## Computed ionisation energy, minimum direct gap and electron affinity of films with (010) faces

Gathered in the table are 8 films with (010) faces, together with their ionisation energy, minimum direct gap and electron affinity as calculated with SIESTA 5.4.2 using PBE+D3(BJ). Structural relaxation preceded the calculations and was performed with PBEsol.

| crystal | crystal structure | film | ionisation energy (eV) | minimum direct gap (eV) | electron affinity (eV) |
|---|---|---|---|---|---|
| Si2GeN4(010) | P2_1/m | 5.9 Å | 6.05 | 1.585 | 4.46 |
| LiAuTe4(010) | P2/c | 13.1 Å | 4.10 | 0.731 | 3.66 |
| GaIn4AsP4(010) | Cm | 4.1 Å | 5.22 | 1.774 | 3.45 |
| Al4AsP3(010) | Cm | 7.8 Å | 5.48 | 1.506 | 4.19 |
| ZnCdHg4Se6(010) | Cm | 19.2 Å | 5.43 | 0.514 | 4.92 |
| CsPbBr3(010) | Pnma | 6.8 Å | 5.67 | 3.506 | 2.17 |
| AlIn2P3(010) | Imm2 | 12.2 Å | 5.11 | 1.682 | 3.80 |
| La2S2O(010) | Pnma | 4.1 Å | 5.05 | 2.648 | 2.40 |

Taken together, the entries show the minimum direct gap falling as the electron affinity grows in most cases, so that a larger electron affinity mostly goes with a smaller minimum direct gap. One departure from the trend concerns Si2GeN4(010) and LiAuTe4(010). Although the electron affinity of Si2GeN4(010) is larger, at 4.46 eV compared with 3.66 eV, its minimum direct gap is larger, 1.585 eV against 0.731 eV.